Calculated distance to the site's neighbours, density of states near the Fermi level and change in volume per atom of point defects in crystals that contain germanium

For each of 9 point defects in crystals that contain germanium, the distance to the site's neighbours, density of states near the Fermi level and change in volume per atom were calculated with rVV10 using the unnamed code and are given in the table below.

\begin{tabular}{lrrrrr}
\hline
crystal & crystal structure & defect & mean distance to neighbours (Å) & DOS within 0.4 eV of the Fermi level (states/eV per atom) & change in volume (\%) \\
\hline
Ge2Sb2Te5 & P-3m1 & Pt-doped, cell of 36 atoms & 2.79 & 0.301 & -2.41 \\
GeSn6C5 & P3m1 & 5.56\% Ga & 2.10 & 0.100 & -1.60 \\
Ge3Sb2Se6 & R3m & 16.7\% Si & 2.84 & 0.148 & -1.35 \\
ScGeSbTe4 & R3m & Mg-doped, cell of 28 atoms & 3.05 & 0.139 & -0.93 \\
GeSnTe2 & Pmn2\_1 & 25\% Bi & 3.09 & 0.212 & -0.90 \\
InGe2SbTe5 & P3m1 & Al-doped, cell of 36 atoms & 2.78 & 0.333 & -0.60 \\
GaGe2SbTe5 & P3m1 & Sn-doped, cell of 36 atoms & 3.16 & 0.391 & -0.24 \\
Ga2GeSb2Te7 & P3m1 & Ti-doped, cell of 48 atoms & 2.84 & 0.423 & 0.40 \\
MnGe2Te4 & R-3m & Sn-doped, cell of 28 atoms & 2.99 & 0.399 & 2.34 \\
\hline
\end{tabular}

Most crystals with a higher density of states near the Fermi level also show a larger change in volume per atom. The tendency does not hold for Pt-doped Ge2Sb2Te5 and Mg-doped ScGeSbTe4. Although Pt-doped Ge2Sb2Te5 has the higher density of states near the Fermi level, 0.301 states/eV per atom against 0.139 states/eV per atom, its change in volume per atom of −2.41 % is smaller than the −0.93 % of Mg-doped ScGeSbTe4. The change in volume per atom is largest for Sn-doped MnGe2Te4, at 2.34 %, and smallest for Pt-doped Ge2Sb2Te5, at −2.41 %.